**Maximum gap near the Fermi level and defect formation energy across point defects in crystals that contain nitrogen**

What follows is a table of 9 point defects in crystals that contain nitrogen. The maximum gap near the Fermi level and defect formation energy in it were calculated at the PBEsol level with CP2K.

| crystal | crystal structure | defect | max. gap near the Fermi level (eV) | defect formation energy (eV) |
|---|---|---|---|---|
| Si5GeN8 | Pm | N vacancy (site 8 of 8), cell of 27 atoms | 1.461 | 5.630 |
| SiGe2Sn3N8 | Pm | Sn interstitial, cell of 29 atoms | 1.141 | 2.289 |
| YScAl4N6 | Cm | N vacancy (site 2 of 4), cell of 35 atoms | 1.847 | 4.672 |
| TaNbAl2N4O2 | P1 | N vacancy (site 1 of 4), cell of 29 atoms | 1.506 | 4.396 |
| HC2N3 | Cmc2_1 | Li interstitial, cell of 73 atoms | 4.059 | 2.970 |
| Al2GaInN4 | I-4 | Ga-on-In antisite, cell of 32 atoms | 2.040 | −1.142 |
| ZrHfN2Cl2 | – | N vacancy (next to 3 Hf and 1 Zr), sheet, cell of 23 atoms | 1.154 | 3.813 |
| Ta4SeS3N4 | I4mm | S vacancy (next to 4 N, 2 S, 2 Se and 5 Ta), cell of 23 atoms | 0.437 | 1.532 |
| Sc2InN3 | P-3m1 | N vacancy (next to 6 Sc), cell of 23 atoms | 0.314 | 4.457 |

The maximum gap near the Fermi level ranges from 0.314 eV for the N vacancy in Sc2InN3 up to 4.059 eV for the Li interstitial in HC2N3. For these crystals, knowing the defect formation energy doesn't tell you much about the maximum gap near the Fermi level.

The defect energies are for neutral defects, with atoms taken from or given to the pure elements.